**Crystals of space group I2_12_12_1: shear modulus and lattice parameter a**

Calculated shear modulus and lattice parameter a for 12 crystals of space group I2_12_12_1 are given in the table. The calculations used PET-OMat-S as implemented in UPET.

| crystal | shear modulus (GPa) | a (Å) |
|---|---|---|
| SiC | 110 | 4.4010 |
| AlGaPN | 68 | 4.9886 |
| SiGePbC | 38 | 5.1737 |
| ZnSnTeC | 34 | 5.3677 |
| SiGe | 52 | 5.5989 |
| Al3AgAsPTe2 | 14 | 5.8350 |
| ZnSiSbAs | 35 | 5.8773 |
| MgSnAsP | 25 | 6.0018 |
| MgSnBiP | 17 | 6.0401 |
| MgSnSbP | 20 | 6.1266 |
| MgSiSbAs | 22 | 6.1401 |
| MgCdTeSe | 14 | 6.3255 |

Going down the group in the series MgSnAsP 25 GPa, MgSnSbP 20 GPa, MgSnBiP 17 GPa, the shear modulus decreases at every step. The lattice parameter a and the shear modulus broadly move in opposite directions. Crystals with a larger lattice parameter a mostly have a lower shear modulus. This does not hold for MgSiSbAs and Al3AgAsPTe2. Although the lattice parameter a of MgSiSbAs is larger (6.1401 Å compared with 5.8350 Å), its shear modulus is higher (22 GPa compared with 14 GPa). For the 3 crystals that contain carbon, the shear modulus averages 61 GPa. The remaining crystals average 30 GPa.